**Computed mean nearest-neighbour distance and elastic constant C13 of crystals of space group P6_3mc**

Here 15 crystals of space group P6_3mc are listed with mean nearest-neighbour distance and elastic constant C13. These values were calculated in GPAW with PBEsol.

```json
[
  {"crystal": "SiC", "mean nearest-neighbour distance (Å)": 1.8889, "C13 (GPa)": 60.9},
  {"crystal": "TiSiC2", "mean nearest-neighbour distance (Å)": 1.9156, "C13 (GPa)": 129.7},
  {"crystal": "MoSiC2", "mean nearest-neighbour distance (Å)": 1.9256, "C13 (GPa)": 125.1},
  {"crystal": "HfSiC2", "mean nearest-neighbour distance (Å)": 1.9493, "C13 (GPa)": 127.3},
  {"crystal": "NbSiC2", "mean nearest-neighbour distance (Å)": 1.9537, "C13 (GPa)": 112.2},
  {"crystal": "CaAlAsO", "mean nearest-neighbour distance (Å)": 2.0826, "C13 (GPa)": 41.2},
  {"crystal": "CaAlSbO", "mean nearest-neighbour distance (Å)": 2.1467, "C13 (GPa)": 29.8},
  {"crystal": "CaAlBiO", "mean nearest-neighbour distance (Å)": 2.1719, "C13 (GPa)": 25.5},
  {"crystal": "ZnSe", "mean nearest-neighbour distance (Å)": 2.4370, "C13 (GPa)": 39.1},
  {"crystal": "MgZnSe2", "mean nearest-neighbour distance (Å)": 2.4727, "C13 (GPa)": 35.9},
  {"crystal": "ZnHgSe2", "mean nearest-neighbour distance (Å)": 2.4959, "C13 (GPa)": 40.3},
  {"crystal": "KSnP", "mean nearest-neighbour distance (Å)": 2.8061, "C13 (GPa)": 16.1},
  {"crystal": "RbSnAs", "mean nearest-neighbour distance (Å)": 2.9441, "C13 (GPa)": 15.9},
  {"crystal": "CsSnAs", "mean nearest-neighbour distance (Å)": 2.9913, "C13 (GPa)": 16.1},
  {"crystal": "KSnBi", "mean nearest-neighbour distance (Å)": 3.1804, "C13 (GPa)": 13.0}
]
```

At 3.1804 Å, KSnBi has the largest mean nearest-neighbour distance in the table. At the other end stands SiC, with 1.8889 Å. The table shows a tendency. As the elastic constant C13 grows, the mean nearest-neighbour distance mostly falls. Compare HfSiC2 with SiC. The elastic constant C13 of HfSiC2 is higher: 127.3 GPa against 60.9 GPa. The mean nearest-neighbour distance of HfSiC2 is larger: 1.9493 Å against 1.8889 Å. One element moves down its group in CaAlAsO 2.0826 Å, CaAlSbO 2.1467 Å, CaAlBiO 2.1719 Å. The mean nearest-neighbour distance climbs at every step. These results say nothing about whether each crystal can be synthesized. Some of the crystals exist only on paper.